Band gap and effective electron mass in crystals of four elements

Calculations with RPBE+U, performed in VASP 6.6.1, provide the band gap and effective electron mass of 6 crystals of four elements, which are shown in the table. Before these calculations, the structures had been relaxed with PBEsol.

```
crystal     structure  band gap (eV)  electron mass (mₑ)
HfFe2MoSb2        R3m          0.538                0.43
RbTiCuN2        P-4m2          1.172                0.77
KTiCuN2         P-4m2          1.287                0.89
NaTiCuN2        P-4m2          1.319                0.91
BaSrTi2O6      P4/mmm          2.221                0.63
BaSrZr2O6      P4/mmm          3.339                0.50
```

The largest band gap in the table belongs to BaSrZr2O6 (3.339 eV), while HfFe2MoSb2 has the smallest (0.538 eV). No clear connection between the effective electron mass and the band gap can be seen among these crystals.